# Table of formation energy, volume per atom and minimum direct gap for crystals that contain hafnium

For 18 crystals that contain hafnium, we worked out the formation energy, volume per atom and minimum direct gap. The method was rVV10, and the program was the unnamed code. The table shows the values.

```
crystal,structure,formation energy (eV/atom),volume per atom (Å³),minimum direct gap (eV)
HfCdGe2O5,P3m1,-1.6942,15.10,0.27
HfTiS6,Pm,-1.2256,20.10,0.68
HfPtSe2S2,P2/m,-0.8891,22.89,0.69
HfPtPbO4,I4mm,-1.5759,14.73,0.74
HfPtS4,C2/m,-0.9971,21.34,0.77
HfPtS4,P2/m,-1.0023,21.08,0.90
Zr2Hf3Se7S3,P3m1,-1.4124,24.94,0.94
MgHfGe2O5,P3m1,-2.1056,15.33,1.03
HfSnSeS3,P3m1,-0.9895,24.10,1.17
ZrHfSe2S2,P3m1,-1.4979,24.40,1.21
ZrHf2Se4S2,Cm,-1.4256,24.93,1.24
HfSn4S10,P-3m1,-0.7359,23.44,1.35
Hf3SeS5,R3,-1.6267,23.29,1.46
Hf3SnS8,P-3m1,-1.3967,22.98,1.61
HfGe3Sn2O9,P4mm,-1.7066,13.93,2.11
HfTiO6,Pm,-2.3933,11.10,2.15
Ba3HfTi2O9,Cmm2,-3.4201,13.92,2.41
HfTi2Ge3O9,P4mm,-2.4034,13.29,2.65
```

The largest volume per atom belongs to Zr2Hf3Se7S3, with 24.94 Å³. The smallest volume per atom belongs to HfTiO6, with 11.10 Å³. In most cases, a larger volume per atom goes with a higher formation energy. There may be exceptions. An exception is Zr2Hf3Se7S3. Its volume per atom is larger than that of HfPtSe2S2, at 24.94 Å³ against 22.89 Å³. Its formation energy is lower, though, at -1.4124 eV/atom against -0.8891 eV/atom.